The table lists 11 crystals of space group Immm that contain oxygen with their heat capacity at 300 K and transverse speed of sound, calculated with PET-OMAD-S in UPET.

```
crystal  isobaric heat capacity at 300 K (J/(K·mol of atoms))  transverse speed of sound (km/s)
RbO                                                     23.22                              1.43
HfSn3O8                                                 19.14                              3.02
WSn3O8                                                  20.60                              3.15
Sr2CuO3                                                 22.04                              3.20
Ge3PbO8                                                 18.75                              3.26
Hf3SiO8                                                 18.57                              3.50
SiSn3O8                                                 18.09                              3.78
Ca2CuO3                                                 21.36                              3.93
WGe3O8                                                  19.04                              4.03
SiGe3O8                                                 16.78                              4.94
Si3GeO8                                                 15.13                              6.22
```

As a rule, the heat capacity at 300 K falls as the transverse speed of sound rises in this table. An exception is Ca2CuO3: its transverse speed of sound is higher than that of Ge3PbO8 (3.93 km/s against 3.26 km/s), yet its heat capacity at 300 K is higher (21.36 J/(K·mol of atoms) against 18.75 J/(K·mol of atoms)). A further exception is found for Sr2CuO3 and HfSn3O8: Sr2CuO3 has the higher transverse speed of sound (3.20 km/s against 3.02 km/s), yet its heat capacity at 300 K is higher than that of HfSn3O8 (22.04 J/(K·mol of atoms) against 19.14 J/(K·mol of atoms)). Split by whether they contain germanium, the crystals give mean transverse speeds of sound of 4.61 km/s (4 crystals) and 3.14 km/s (the rest).